The rows hold 13 crystals that contain silicon. Their Fermi velocity and density of states near the Fermi level are calculated values, obtained with AM05 in Quantum ESPRESSO 7.5. The structures were relaxed beforehand with r2SCAN. Mean atomic mass comes from the formula alone, not from the calculations.

```
crystal  structure  mean atomic mass (u)  mean Fermi velocity (×10⁵ m/s)  DOS within 0.2 eV of the Fermi level (states/eV per atom)
NbSi2       I4/mmm                    50                             6.8                                                       0.31
BaSi2    CdI2 type                    64                             5.7                                                       0.34
TaSi          Cmmm                   105                             8.3                                                       0.41
HfSi          Cmmm                   103                             5.0                                                       0.48
ZrSi          Cmmm                    60                             4.3                                                       0.49
NbSi          Cmmm                    60                             7.4                                                       0.51
TaSiC2       P-4m2                    58                             4.1                                                       0.51
TiSi          Cmmm                    38                             4.4                                                       0.58
NbSiC2       P-4m2                    36                             3.4                                                       0.65
WSiC2        P-4m2                    59                             4.0                                                       0.68
MoSiC2       P-4m2                    37                             3.8                                                       0.69
ZrNbSiC        R3m                    56                             3.2                                                       0.73
HfNbSiC        R3m                    78                             3.3                                                       0.73
```

- The Fermi velocity ranges from 3.2 ×10⁵ m/s for ZrNbSiC to 8.3 ×10⁵ m/s for TaSi.
- Fermi velocity and density of states near the Fermi level run in opposite directions, as a rule. A higher Fermi velocity mostly comes with a lower density of states near the Fermi level.
- NbSi and HfSi go against this. NbSi has the higher Fermi velocity (7.4 ×10⁵ m/s against 5.0 ×10⁵ m/s) but the higher density of states near the Fermi level (0.51 states/eV per atom against 0.48 states/eV per atom).
- A further exception: TaSi has a higher Fermi velocity than NbSi2 (8.3 ×10⁵ m/s vs. 6.8 ×10⁵ m/s), but its density of states near the Fermi level is higher (0.41 states/eV per atom vs. 0.31 states/eV per atom).
- Averaged over the 6 crystals that contain carbon, the Fermi velocity is 3.6 ×10⁵ m/s. Over all other crystals it is 6.0 ×10⁵ m/s.
- Going down a group gives TiSi 4.4 ×10⁵ m/s, ZrSi 4.3 ×10⁵ m/s, HfSi 5.0 ×10⁵ m/s. The Fermi velocity does not keep to one direction.